# Calculated maximum gap near the Fermi level, distance to the site's neighbours and change in volume per atom of calcium-doped crystals

The table lists the calculated maximum gap near the Fermi level, distance to the site's neighbours and change in volume per atom of 10 calcium-doped crystals. All values were obtained with r2SCAN+rVV10 in the unnamed plane-wave code.

| crystal | crystal structure | defect | max. gap near the Fermi level (eV) | mean distance to neighbours (Å) | change in volume (%) |
|---|---|---|---|---|---|
| PbTe | rock salt | Ca-doped, cell of 32 atoms | 1.041 | 3.209 | -0.2 |
| SrCl2 | fluorite | Ca-doped, cell of 48 atoms | 5.766 | 2.932 | -0.7 |
| InSe | R3m | Ca-doped, cell of 28 atoms | 0.681 | 2.883 | 0.5 |
| SnS | Pnma | Ca-doped, cell of 32 atoms | 1.059 | 2.796 | -0.8 |
| Mg2AlAgS4 | I-42m | Ca-doped, cell of 64 atoms | 2.893 | 2.658 | 1.0 |
| Cu2ZnSnS4 | I-42m | Ca-doped, cell of 32 atoms | 0.461 | 2.623 | 1.4 |
| ZnS | P6_3mc | Ca-doped, cell of 32 atoms | 2.645 | 2.594 | 3.0 |
| Hf3N4 | I-43d | Ca-doped, cell of 28 atoms | 1.611 | 2.419 | 1.0 |
| YScGaN3 | P3m1 | Ca-doped, cell of 24 atoms | 1.288 | 2.370 | 2.3 |
| LiO | P6_3/mmc | Ca-doped, cell of 72 atoms | 2.220 | 2.239 | 3.4 |

No clear relation between the distance to the site's neighbours and the maximum gap near the Fermi level is apparent in this table. The maximum gap near the Fermi level ranges from 0.461 eV for Ca-doped Cu2ZnSnS4 to 5.766 eV for Ca-doped SrCl2.